**Crystals of space group Pm: effective hole mass and band gap**

For 6 crystals of space group Pm we calculated the effective hole mass and band gap with r2SCAN+rVV10 in VASP 6.6.1, and the table collects those values. Before these calculations, the crystal structures had already been relaxed with PBE.

```
crystal      hole mass (mₑ)  band gap (eV)
In8As3P5                0.1          0.475
Cs3KAg2BiSb             1.9          1.184
Ga8As3P5                0.2          1.265
SiGeSn2O8               1.6          1.801
YAlGa2N4                2.8          1.964
ScAlGa2N4               2.2          2.995
```

Now compare band gap with effective hole mass: crystals with a larger band gap mostly have a larger effective hole mass too. If you compare Ga8As3P5 with Cs3KAg2BiSb, it goes against the trend. Ga8As3P5 has the larger band gap (1.265 eV against 1.184 eV), and still its effective hole mass (0.2 mₑ) is smaller than that of Cs3KAg2BiSb (1.9 mₑ).